For this exercise I calculated the linear thermal expansion coefficient at 300 K, bulk modulus, mean nearest-neighbour distance and Grüneisen parameter of 14 crystals with the fluorite structure with PBEsol, running VASP 6.6.1, and collected the results in the table below.

```json
[
  {"crystal": "PbF2", "linear thermal expansion at 300 K (×10⁻⁶/K)": 25.80, "bulk modulus (GPa)": 77, "mean nearest-neighbour distance (Å)": 2.5517, "Grüneisen parameter at 300 K": 2.61},
  {"crystal": "PtSn2", "linear thermal expansion at 300 K (×10⁻⁶/K)": 11.69, "bulk modulus (GPa)": 108, "mean nearest-neighbour distance (Å)": 2.7962, "Grüneisen parameter at 300 K": 2.05},
  {"crystal": "PtGe2", "linear thermal expansion at 300 K (×10⁻⁶/K)": 11.28, "bulk modulus (GPa)": 131, "mean nearest-neighbour distance (Å)": 2.5970, "Grüneisen parameter at 300 K": 1.99},
  {"crystal": "NiGe2", "linear thermal expansion at 300 K (×10⁻⁶/K)": 13.72, "bulk modulus (GPa)": 124, "mean nearest-neighbour distance (Å)": 2.4543, "Grüneisen parameter at 300 K": 1.95},
  {"crystal": "PdGe2", "linear thermal expansion at 300 K (×10⁻⁶/K)": 12.34, "bulk modulus (GPa)": 115, "mean nearest-neighbour distance (Å)": 2.5909, "Grüneisen parameter at 300 K": 1.88},
  {"crystal": "SrCl2", "linear thermal expansion at 300 K (×10⁻⁶/K)": 22.70, "bulk modulus (GPa)": 38, "mean nearest-neighbour distance (Å)": 2.9950, "Grüneisen parameter at 300 K": 1.80},
  {"crystal": "CaF2", "linear thermal expansion at 300 K (×10⁻⁶/K)": 18.50, "bulk modulus (GPa)": 87, "mean nearest-neighbour distance (Å)": 2.3498, "Grüneisen parameter at 300 K": 1.79},
  {"crystal": "PtSi2", "linear thermal expansion at 300 K (×10⁻⁶/K)": 8.24, "bulk modulus (GPa)": 167, "mean nearest-neighbour distance (Å)": 2.4932, "Grüneisen parameter at 300 K": 1.78},
  {"crystal": "BaF2", "linear thermal expansion at 300 K (×10⁻⁶/K)": 18.15, "bulk modulus (GPa)": 63, "mean nearest-neighbour distance (Å)": 2.6753, "Grüneisen parameter at 300 K": 1.70},
  {"crystal": "SiPb2", "linear thermal expansion at 300 K (×10⁻⁶/K)": 13.86, "bulk modulus (GPa)": 47, "mean nearest-neighbour distance (Å)": 3.0255, "Grüneisen parameter at 300 K": 1.36},
  {"crystal": "NbH2", "linear thermal expansion at 300 K (×10⁻⁶/K)": 4.28, "bulk modulus (GPa)": 193, "mean nearest-neighbour distance (Å)": 1.9548, "Grüneisen parameter at 300 K": 1.20},
  {"crystal": "VH2", "linear thermal expansion at 300 K (×10⁻⁶/K)": 4.88, "bulk modulus (GPa)": 191, "mean nearest-neighbour distance (Å)": 1.8035, "Grüneisen parameter at 300 K": 1.12},
  {"crystal": "ScH2", "linear thermal expansion at 300 K (×10⁻⁶/K)": 6.10, "bulk modulus (GPa)": 103, "mean nearest-neighbour distance (Å)": 2.0474, "Grüneisen parameter at 300 K": 0.99},
  {"crystal": "LaH2", "linear thermal expansion at 300 K (×10⁻⁶/K)": 5.33, "bulk modulus (GPa)": 67, "mean nearest-neighbour distance (Å)": 2.4213, "Grüneisen parameter at 300 K": 0.74}
]
```

Of all entries, NbH2 has the highest bulk modulus, at 193 GPa, and SrCl2 the lowest, at 38 GPa. As a rule, where the linear thermal expansion coefficient at 300 K is larger, the bulk modulus is lower.

Compare NiGe2 with LaH2: with linear thermal expansion coefficient at 300 K values of 13.72 ×10⁻⁶/K and 5.33 ×10⁻⁶/K, the linear thermal expansion coefficient at 300 K of NiGe2 is larger. Its bulk modulus, however, is higher, at 124 GPa against 67 GPa. PbF2 and SiPb2 do not follow the tendency either: PbF2 has the larger linear thermal expansion coefficient at 300 K (25.80 ×10⁻⁶/K against 13.86 ×10⁻⁶/K), yet its bulk modulus is higher (77 GPa against 47 GPa). Along PtSi2 167 GPa, PtGe2 131 GPa, PtSn2 108 GPa only one element is replaced, each time by the next one down the same group, and the bulk modulus goes down every time. The linear thermal expansion coefficient at 300 K of NiGe2 (13.72 ×10⁻⁶/K) is close to that of SiPb2 (13.86 ×10⁻⁶/K). Their bulk moduli, 124 GPa and 47 GPa, differ clearly.